Here are 21 films that contain selenium. For each one the table gives the surface energy and electron affinity. These are calculated values, from PBEsol runs in the unnamed code.

| crystal | crystal structure | film | surface energy (J/m²) | electron affinity (eV) |
|---|---|---|---|---|
| Sc2SeS2(100) | I-4m2 | 5.7 Å | 0.55 | 5.31 |
| ZrSe2(100) | P2_1/c | 12.8 Å | 0.51 | 5.22 |
| Mg2Cd2HgTeSe4(100) | C2 | 4.8 Å | 0.55 | 4.38 |
| GaCuSe2(110) | I-42d | 17.7 Å | 0.43 | 4.35 |
| CuGeAsSe(11-20) | R3m | 3.9 Å | 0.46 | 4.30 |
| Pb2SeS(110) | P2/m | 11.0 Å | 0.47 | 4.15 |
| ZnCdSe2(11-20) | R3m | 8.3 Å | 0.32 | 4.14 |
| MgCdSeS(11-20) | P3m1 | 12.5 Å | 0.42 | 4.12 |
| Cd3Hg2SeS4(100) | I-4m2 | 4.2 Å | 0.28 | 4.06 |
| Zn5Se2S3(100) | C2 | 4.3 Å | 0.71 | 4.03 |
| Ga2HgSe2(010) | C2/m | 7.5 Å | 0.50 | 3.96 |
| ZnCdSeS(11-20) | R3m | 6.0 Å | 0.36 | 3.96 |
| CuBSe2(110) | I-42d | 3.7 Å | 0.29 | 3.79 |
| Ba2HfSe4(100) | I4/mmm | 12.8 Å | 0.42 | 3.78 |
| ZnHg4Te4Se(11-20) | R3m | 4.5 Å | 0.15 | 3.75 |
| Pb3Se2S(010) | Immm | 9.1 Å | 0.28 | 3.72 |
| Sn2Pb3Te4Se(100) | I4mm | 4.5 Å | 0.25 | 3.66 |
| Mg2Zn3TeSe4(11-20) | R3m | 6.2 Å | 0.38 | 3.59 |
| MgZnSe2(11-20) | R3m | 6.1 Å | 0.47 | 3.55 |
| Pb4TeSe2S(110) | P4mm | 6.1 Å | 0.16 | 3.34 |
| Pb5TeSeS3(11-20) | R3m | 4.3 Å | 0.26 | 3.24 |

Compare the electron affinity with the surface energy. In most cases the crystal whose electron affinity is larger also has the higher surface energy. Compare Cd3Hg2SeS4(100) and MgZnSe2(11-20). Cd3Hg2SeS4(100) has the larger electron affinity, 4.06 eV against 3.55 eV. But its surface energy, 0.28 J/m², is lower than the 0.47 J/m² of MgZnSe2(11-20). Cd3Hg2SeS4(100) and Zn5Se2S3(100) have almost the same electron affinity: 4.06 eV and 4.03 eV. Their surface energy differs clearly, 0.28 J/m² against 0.71 J/m². Zn5Se2S3(100) has the highest surface energy in the table, at 0.71 J/m². ZnHg4Te4Se(11-20) has the lowest surface energy, at 0.15 J/m². Split the table in two. The 5 crystals that contain lead have a mean surface energy of 0.28 J/m². The others have a mean of 0.42 J/m².